Computed density of states near the Fermi level and work function for films with (11-20) faces that contain carbon

The data set covers 10 films with (11-20) faces that contain carbon. For each of them it gives the density of states near the Fermi level and work function, calculated with PBEsol using SIESTA.

```
crystal	crystal structure	film	DOS within 0.2 eV of the Fermi level (states/eV per atom)	work function (eV)
Zr4Ta6C5(11-20)	–	8 Å, Zr at the surface	0.84	2.29
Ti4AlCdC2(11-20)	P-6m2	7.6 Å	0.84	3.02
TiNbC(11-20)	P3m1	6.1 Å	0.83	2.94
TiTaC2(11-20)	R-3m	6.2 Å	0.60	3.89
Y2SeC(11-20)	R-3m	5.6 Å	0.56	2.76
Nb2AlC(11-20)	P6_3/mmc	4.6 Å	0.49	3.42
ScBC(11-20)	–	7 Å, Sc at the surface	0.44	3.38
TaSi3Ge2C2(11-20)	P3m1	8.4 Å	0.30	4.59
Si3Ge2C(11-20)	P3m1	7.3 Å	0.23	4.63
Si2GeC(11-20)	P3m1	3.5 Å	0.18	4.48
```

Crystals with a higher density of states near the Fermi level mostly have a smaller work function, though not every pair follows this. One exception is Ti4AlCdC2(11-20): its density of states near the Fermi level is higher than that of Y2SeC(11-20) (0.84 states/eV per atom against 0.56 states/eV per atom), yet its work function is larger, at 3.02 eV against 2.76 eV.